Sheets that contain selenium and their calculated band gap, work function, layer spacing and energy above the bulk

Using PBE+D3(BJ) in the unnamed code, we obtain the band gap, work function, layer spacing and energy above the bulk of 7 sheets that contain selenium. The table below lists the results.

| crystal | form | band gap (eV) | work function (eV) | layer spacing (Å) | energy above the bulk (J/m²) |
|---|---|---|---|---|---|
| Ta2PdSe5 | 2 layers | 0.00 | 5.02 | 6.455 | 0.526 |
| TiSnSe4 | 2 layers | 0.00 | 5.73 | 6.008 | 0.438 |
| ZrTiSe4 | 2 layers | 0.00 | 5.34 | 5.988 | 0.533 |
| TiSnSe3S | 2 layers | 0.00 | 5.72 | 5.974 | 0.399 |
| TiSe2 | 3 layers | 0.00 | 5.34 | 5.919 | 0.612 |
| VSnSeS3 | 2 layers | 0.00 | 5.60 | 5.556 | 0.392 |
| PtSe2 | 4 layers | 0.00 | 4.74 | 4.881 | 0.737 |

The energy above the bulk is highest for PtSe2, at 0.737 J/m², and lowest for VSnSeS3, at 0.392 J/m². In most cases, a crystal with a larger work function has a lower energy above the bulk. Compared with VSnSeS3, TiSnSe4 has a larger work function, 5.73 eV against 5.60 eV, but an energy above the bulk that is higher, 0.438 J/m² against 0.392 J/m².